**Point defects in crystals that contain silicon: distance to the site's neighbours and density of states near the Fermi level**

This entry covers 10 point defects in crystals that contain silicon. Their distance to the site's neighbours and density of states near the Fermi level come from PBE calculations run in VASP 6.6.1.

| crystal | crystal structure | defect | mean distance to neighbours (Å) | DOS within 0.4 eV of the Fermi level (states/eV per atom) |
|---|---|---|---|---|
| NbSi3C4 | P3m1 | P-doped, cell of 32 atoms | 2.19 | 0.21 |
| CoNi2RuSi8 | P4/mmm | Al-doped, cell of 24 atoms | 2.57 | 0.26 |
| CoNi3Si8 | R-3m | 12.5% As | 2.44 | 0.32 |
| Ni5Pt2IrSi4 | P3m1 | 20% Ag | 2.75 | 0.40 |
| FeCoSi | P-3m1 | 16.7% Ga, −1.2% biaxial strain in the (0001) plane | 2.58 | 0.59 |
| Si2C | C2/m | 12.5% As | 2.15 | 0.22 |
| Hf5Si3N | P6_3/mcm | Zr-doped, cell of 36 atoms | 2.77 | 0.38 |
| NbV2WSi8 | Pmmm | Mn-doped, cell of 24 atoms | 2.57 | 0.34 |
| ZrHf2TiSi4 | Pm | As-doped, cell of 32 atoms | 2.72 | 0.34 |
| TiPdSi2 | P2_1/m | 6.25% Sn | 2.78 | 0.47 |

In general, where the density of states near the Fermi level is higher, the distance to the site's neighbours is larger too, with some exceptions. It does not hold for FeCoSi with 16.7% Ga and Zr-doped Hf5Si3N. Here the crystal with the higher density of states near the Fermi level, FeCoSi with 16.7% Ga (0.59 states/eV per atom against 0.38 states/eV per atom), is also the one whose distance to the site's neighbours is smaller (2.58 Å against 2.77 Å). The distance to the site's neighbours ranges from 2.15 Å for Si2C with 12.5% As up to 2.78 Å for TiPdSi2 with 6.25% Sn.